For 6 gold-doped crystals that contain sulfur, I calculated the change in volume per atom and distance to the site's neighbours with r2SCAN+D3(BJ) in the unnamed plane-wave code. The results are in the table below.

| crystal | crystal structure | defect | change in volume (%) | mean distance to neighbours (Å) |
|---|---|---|---|---|
| CuSbS2 | Pnma | Au-doped, cell of 32 atoms | 1.426 | 2.4772 |
| ZnHgS2 | P6_3mc | Au-doped, cell of 32 atoms | −1.083 | 2.4488 |
| ZnGa2S4 | P-42m | Au-doped, cell of 28 atoms | 1.423 | 2.4388 |
| Nb2PdSe2S4 | C2/m | Au-doped, cell of 45 atoms | 0.527 | 2.4257 |
| ZnS | P6_3mc | Au-doped, cell of 48 atoms | 0.530 | 2.4406 |
| HgS | zinc blende | Au-doped, cell of 54 atoms | −0.648 | 2.4598 |

The distance to the site's neighbours does not follow the change in volume per atom in any clear way here. In the table, Au-doped CuSbS2 has the largest change in volume per atom and Au-doped ZnHgS2 the smallest change in volume per atom, with values of 1.426 % and −1.083 % respectively.